Table of formation energy and Young's modulus, crystals that contain arsenic

The table lists 11 crystals that contain arsenic with their formation energy and Young's modulus, calculated with PET-OMAD-S in UPET.

| crystal | formation energy (eV/atom) | Young's modulus (GPa) |
|---|---|---|
| Al3In3Sb5As (Pm) | -0.11 | 59 |
| MgSiAs2 (P3m1) | -0.12 | 46 |
| In4SbAs2P (Cm) | -0.15 | 61 |
| In2AsP (Ima2) | -0.20 | 73 |
| In2AsP (P-4m2) | -0.20 | 73 |
| AlIn4SbAs3P (P1) | -0.21 | 67 |
| Al3Ga3InAs7 (Cm) | -0.34 | 87 |
| TaNbMo2As8 (Cm) | -0.44 | 201 |
| Li2CuAs (P6_3/mmc) | -0.51 | 93 |
| Sc2Ta2GaAs (F222) | -0.57 | 201 |
| Y4AsP3 (Pm-3m) | -1.66 | 126 |

Crystals with a higher formation energy mostly have a lower Young's modulus. In2AsP (Ima2) and AlIn4SbAs3P run against this. In2AsP (Ima2) has the higher formation energy (-0.20 eV/atom against -0.21 eV/atom), but its Young's modulus, 73 GPa, is higher than the 67 GPa of AlIn4SbAs3P. A mean Young's modulus of 70 GPa is found for the 6 crystals that contain indium, against 133 GPa for the rest. Calculations of this kind do not show whether all of these crystals can be made. Some of them exist only on paper.